## The gap between filled and empty levels and defect formation energy of point defects in crystals that contain sulfur

For 13 point defects in crystals that contain sulfur I calculated the gap between filled and empty levels and defect formation energy with PBE, running the calculations in CP2K 2026.2. The results are in the table that follows.

| crystal | crystal structure | defect | gap between filled and empty levels (eV) | defect formation energy (eV) |
|---|---|---|---|---|
| CdHgSeS | R3m | Cd-on-Hg antisite, cell of 28 atoms | 0.000 | -0.9 |
| Zn4SeS3 | P3m1 | S-on-Se antisite, cell of 32 atoms | 1.565 | -0.3 |
| SbAsTe2S | – | Sb-on-Te antisite (3-fold site), sheet, cell of 35 atoms | 0.000 | 0.4 |
| KInP2S7 | C2 | S vacancy (site 2 of 4), cell of 32 atoms | 1.714 | 0.9 |
| LiAuS | Fddd | Au vacancy, cell of 23 atoms | 0.000 | 1.1 |
| Ge2TeS | Cm | H interstitial, cell of 37 atoms | 0.000 | 1.2 |
| ZrSO | P4/nmm | Li interstitial, cell of 25 atoms | 0.000 | 1.7 |
| Zn3Se2S | P3m1 | S interstitial, cell of 25 atoms | 0.989 | 2.0 |
| Pb2SeS | P4/nmm | Pb-on-Se antisite, cell of 32 atoms | 0.000 | 2.9 |
| Zn3SeS2 | Cm | S vacancy (site 1 of 2), +1.2% biaxial strain in the (11-20) plane, cell of 23 atoms | 1.232 | 3.7 |
| HfSeS | – | Hf vacancy (next to 1 S and 5 Se), sheet, cell of 26 atoms | 1.310 | 6.1 |
| Zr2HfSnS8 | C2/m | Zr vacancy, cell of 23 atoms | 0.227 | 6.5 |
| WMoS4 | – | Mo vacancy, sheet, cell of 35 atoms | 0.190 | 6.8 |

The 3 crystals that contain zinc have a mean gap between filled and empty levels of 1.262 eV, the others one of 0.344 eV. As far as this table goes, the gap between filled and empty levels does not follow the defect formation energy in any recognisable way.